The table below gives the density of states near the Fermi level and distance to the site's neighbours for 10 point defects in crystals that contain palladium. All values were obtained from PBEsol calculations carried out in Quantum ESPRESSO.

```
crystal,crystal structure,defect,DOS within 0.4 eV of the Fermi level (states/eV per atom),mean distance to neighbours (Å)
AlPd,CsCl type,"Y-doped, cell of 32 atoms",0.31,2.776
TiPd2,I4/mmm,"Au-doped, cell of 27 atoms",0.63,2.894
Ta2PdS6,–,"16.7% W, sheet",0.17,2.445
CaPd2,cubic Laves,25% Na,0.48,3.171
TiPdSi2,P2_1/m,25% Sn,0.54,2.868
SrPd2,cubic Laves,25% Ba,0.44,3.293
YAlPd,P-62m,"Co-doped, cell of 27 atoms",0.69,2.789
PdTe2,CdI2 type,"25% Mo, −1% biaxial strain in the (0001) plane",0.60,2.696
Co2Pd,Immm,10% Ni,1.03,2.567
Hf2Pd,I4/mmm,10% Zr,0.64,3.119
```

The density of states near the Fermi level does not follow the distance to the site's neighbours in any clear way across the table. The distance to the site's neighbours ranges from 2.445 Å for Ta2PdS6 with 16.7% W to 3.293 Å for SrPd2 with 25% Ba.